A table of volume per atom and net spin moment per atom for crystals that contain silicon

Below are 10 crystals that contain silicon with their volume per atom and net spin moment per atom, calculated with PBE using VASP.

```
crystal      structure  volume per atom (Å³)  net moment per atom (μB)
Mn4AlCo8Si3       R-3m                  11.2                       1.2
ZnFe6Si           P2/m                  11.8                       1.7
Fe2SiGe           P2_1                  11.9                       0.5
Co3PdSiGe         Pmma                  12.4                       0.2
ZrMn4Si2      P4_2/mnm                  12.9                       0.0
TiCoSi            Pnma                  13.0                       0.0
Sc2Cr4Si5         Ibam                  13.6                       0.1
Mn3OsSi3          Pnma                  13.6                       1.1
V3RhSi2Ge         Pnma                  14.0                       0.0
LuNiSi            Pnma                  16.1                       0.0
```

On the whole, the volume per atom drops as the net spin moment per atom rises, though not in every case. Compare Sc2Cr4Si5 and ZrMn4Si2. The net spin moment per atom is 0.1 μB for Sc2Cr4Si5 and 0.0 μB for ZrMn4Si2, so Sc2Cr4Si5 has the larger net spin moment per atom. Still, its volume per atom of 13.6 Å³ is larger than the 12.9 Å³ of ZrMn4Si2. Here is a further case. Co3PdSiGe has a net spin moment per atom of 0.2 μB and a volume per atom of 12.4 Å³. Mn3OsSi3 has a larger net spin moment per atom of 1.1 μB, yet its volume per atom is larger, at 13.6 Å³.